## Density, band gap and mean nearest-neighbour distance in crystals that contain magnesium, calculated values

Calculated data: density, band gap and mean nearest-neighbour distance of 15 crystals that contain magnesium. Method: LDA. Program: SIESTA. Mean atomic mass does not depend on the calculations. The formula fixes it. With LDA, calculated band gaps tend to be smaller than measured.

\begin{tabular}{lrrrrr}
\hline
crystal & structure & density (g/cm³) & band gap (eV) & mean nearest-neighbour distance (Å) & mean atomic mass (u) \\
\hline
MgCdSn2O4 & Pm & 5.70 & 0.51 & 2.070 & 54.77 \\
MgCr2S4 & spinel & 3.41 & 0.41 & 2.372 & 36.65 \\
CaMg2BiN & P4/mmm & 5.61 & 0.00 & 2.418 & 62.34 \\
Mg6SeS5 & P3m1 & 2.32 & 2.73 & 2.448 & 32.09 \\
MgCl2 & Pnnm & 2.57 & 4.81 & 2.467 & 31.74 \\
Mg7ZnTe2Se6 & Amm2 & 3.74 & 1.82 & 2.555 & 60.28 \\
Mg6SeS5 & P-62m & 3.01 & 3.02 & 2.572 & 32.09 \\
LiMgP & half-Heusler & 1.96 & 1.49 & 2.576 & 20.74 \\
MgSnSe3 & R-3 & 5.20 & 0.00 & 2.644 & 75.99 \\
Mg2HgPt & P6\_3/mmc & 9.92 & 0.00 & 2.669 & 111.07 \\
MgSe2 & I4/mmm & 4.90 & 0.00 & 2.693 & 60.75 \\
MgCd2Te3 & I-4m2 & 5.29 & 1.25 & 2.776 & 105.32 \\
MgAu2Sn2Pb & R3m & 9.99 & 0.00 & 2.789 & 143.81 \\
MgIn4CdTe8 & F-43m & 5.98 & 0.00 & 2.841 & 115.49 \\
Mg3In & Cu3Au type & 3.65 & 0.00 & 3.115 & 46.93 \\
\hline
\end{tabular}

For Mg6SeS5 (P3m1) and MgCl2, the mean atomic mass is close (32.09 u, 31.74 u). The band gap is 2.73 eV for Mg6SeS5 (P3m1) and 4.81 eV for MgCl2. There is a tendency here. Crystals with a higher mean atomic mass usually have a smaller band gap. MgCd2Te3 goes against this: its mean atomic mass is higher than that of Mg3In (105.32 u against 46.93 u), yet its band gap is larger (1.25 eV against 0.00 eV).